# Effective electron mass, effective hole mass and minimum direct gap across crystals of four elements

The numbers below are calculated, not measured. They give effective electron mass, effective hole mass and minimum direct gap for 11 crystals of four elements, from LAK runs in VASP 6.6.1. Before these runs, the structures were relaxed with a different method, HSE06. The mean atomic mass follows from the formula alone. The calculations don't give it.

| crystal | electron mass (mₑ) | hole mass (mₑ) | minimum direct gap (eV) | mean atomic mass (u) |
|---|---|---|---|---|
| Cd4SiSnO8 (P2/m) | 0.214 | 5.859 | 1.57 | 52 |
| HfCd4SiO8 (P2/m) | 0.259 | 2.670 | 2.07 | 56 |
| MgAlNO (Pmc2_1) | 0.327 | 1.514 | 4.24 | 20 |
| AlHgNO (Pmma) | 0.582 | 1.244 | 2.37 | 64 |
| AlCdNO (Pmc2_1) | 0.256 | 1.116 | 2.17 | 42 |
| Mg5HgSe2S4 (P3m1) | 0.294 | 0.551 | 1.89 | 51 |
| ZnAlAsSe (R3m) | 0.168 | 0.312 | 2.46 | 62 |
| BeHg2PbTe4 (R3m) | 0.405 | 0.230 | 0.57 | 141 |
| MgSn2Pb2Se5 (Imm2) | 0.221 | 0.208 | 0.72 | 107 |
| ZnHg2PbTe4 (R3m) | 0.110 | 0.201 | 0.48 | 148 |
| MgHg2PbTe4 (R3m) | 0.097 | 0.187 | 0.44 | 143 |

For effective hole mass, Cd4SiSnO8 is at the top with 5.859 mₑ. MgHg2PbTe4 is at the bottom with 0.187 mₑ. Crystals with a larger effective hole mass mostly have a lower mean atomic mass. It's a tendency, not a rule. HfCd4SiO8 and AlCdNO go against this. HfCd4SiO8 has the larger effective hole mass of the two (2.670 mₑ against 1.116 mₑ), but its mean atomic mass is higher: 56 u against 42 u. Another case is Cd4SiSnO8 against MgAlNO. With 5.859 mₑ against 1.514 mₑ, Cd4SiSnO8 has the larger effective hole mass. Even so, its mean atomic mass is higher: 52 u for Cd4SiSnO8 and 20 u for MgAlNO. The 3 crystals that contain cadmium have a mean effective hole mass of 3.215 mₑ. The others average 0.556 mₑ.